PBE calculations in the unnamed plane-wave code give the density and volume per atom shown below for 12 crystals that contain magnesium. The column of mean atomic mass needs no calculation, since the formula fixes it. The densities are probably slightly too low, as PBE usually gives volumes slightly larger than measured.

| crystal | density (g/cm³) | mean atomic mass (u) | volume per atom (Å³) |
|---|---|---|---|
| MgCd5Te6 (P-4m2) | 5.2 | 112.66 | 35.9 |
| MgGe3N (P3m1) | 4.5 | 51.24 | 18.8 |
| MgI2 (fluorite) | 4.3 | 92.70 | 35.5 |
| Mg3ZnO4 (P4/mmm) | 4.3 | 25.29 | 9.8 |
| Mg4FeO3 (P4/nmm) | 3.6 | 25.13 | 11.6 |
| Mg2O (I4_1/amd) | 2.6 | 21.54 | 14.0 |
| Mg3Se (P4/mmm) | 2.5 | 37.97 | 25.7 |
| Cs2Mg (P6/mmm) | 2.4 | 96.71 | 67.1 |
| Cs2Mg (antifluorite) | 2.0 | 96.71 | 79.5 |
| MgB2 (P-4m2) | 2.0 | 15.31 | 12.9 |
| Mg3Se4 (P6/mmm) | 1.8 | 55.54 | 51.8 |
| MgH4 (I-4m2) | 0.9 | 5.67 | 10.3 |

Where the volume per atom is larger, the mean atomic mass is usually higher too. Compared with Mg3ZnO4, MgB2 has a larger volume per atom (12.9 Å³, 9.8 Å³) and still a lower mean atomic mass (15.31 u, 25.29 u). Averaged over the 3 crystals that contain oxygen, the volume per atom is 11.8 Å³. For the rest it is 37.5 Å³. Values of volume per atom run from 9.8 Å³ (Mg3ZnO4) up to 79.5 Å³ (Cs2Mg (antifluorite)).